Here we gather the calculated formation energy and mean nearest-neighbour distance of 7 crystals that contain iridium. Every value was obtained with PET-OMat-S using UPET.

```json
[
  {"crystal": "PdIr4Si (P-6m2)", "formation energy (eV/atom)": 0.08, "mean nearest-neighbour distance (Å)": 2.554},
  {"crystal": "Co2NiIr (P2_1/m)", "formation energy (eV/atom)": 0.03, "mean nearest-neighbour distance (Å)": 2.493},
  {"crystal": "IrW (P4/nmm)", "formation energy (eV/atom)": -0.11, "mean nearest-neighbour distance (Å)": 2.713},
  {"crystal": "Ga3Ir (P4_2/mnm)", "formation energy (eV/atom)": -0.36, "mean nearest-neighbour distance (Å)": 2.484},
  {"crystal": "AlNiCuIr (Pmmm)", "formation energy (eV/atom)": -0.39, "mean nearest-neighbour distance (Å)": 2.530},
  {"crystal": "IrRu3Si4 (Pm)", "formation energy (eV/atom)": -0.61, "mean nearest-neighbour distance (Å)": 2.439},
  {"crystal": "Pt3IrSi4 (Pm)", "formation energy (eV/atom)": -0.70, "mean nearest-neighbour distance (Å)": 2.422}
]
```

Of all the crystals in the table, PdIr4Si has the highest formation energy, at 0.08 eV/atom, whereas Pt3IrSi4 has the lowest formation energy, at -0.70 eV/atom. If we order the crystals by mean nearest-neighbour distance, we see that those with a larger mean nearest-neighbour distance mostly also have a higher formation energy, though not in every case. A counterexample is provided by IrW, whose mean nearest-neighbour distance of 2.713 Å is larger than the 2.554 Å of PdIr4Si, while its formation energy (-0.11 eV/atom) is nevertheless lower than the 0.08 eV/atom of PdIr4Si. Co2NiIr and Ga3Ir have nearly the same mean nearest-neighbour distance, 2.493 Å and 2.484 Å, yet their formation energy differs clearly, at 0.03 eV/atom and -0.36 eV/atom respectively.